Table of films with (0001) faces that contain gallium: work function and density of states near the Fermi level

The table lists the work function and density of states near the Fermi level of 6 films with (0001) faces that contain gallium. All values were calculated with PBEsol in VASP 6.6.1.

```
crystal          crystal structure                     film  work function (eV)  DOS within 0.2 eV of the Fermi level (states/eV per atom)
AlGa2Pt2(0001)                   –  10 Å, Al at the surface               4.165                                                      0.189
Ga2InPt2(0001)                   –  10 Å, In at the surface               3.756                                                      0.344
Ga4In2Au3(0001)              P-3m1                   10.8 Å               4.049                                                      0.357
Li3Ga2(0001)                  R-3m                   13.8 Å               4.343                                                      0.406
GaIn2Ni2(0001)                   –  10 Å, Ga at the surface               4.623                                                      0.419
GaFe6Sn(0001)                    –   8 Å, Ga at the surface               4.773                                                      0.833
```

When the crystals are compared, a larger work function is usually matched by a higher density of states near the Fermi level. One exception is AlGa2Pt2(0001) compared with Ga2InPt2(0001): AlGa2Pt2(0001) has the larger work function of the two (4.165 eV against 3.756 eV), yet its density of states near the Fermi level is lower (0.189 states/eV per atom against 0.344 states/eV per atom). Of all entries, the work function of GaFe6Sn(0001) is largest (4.773 eV). That of Ga2InPt2(0001) is smallest (3.756 eV).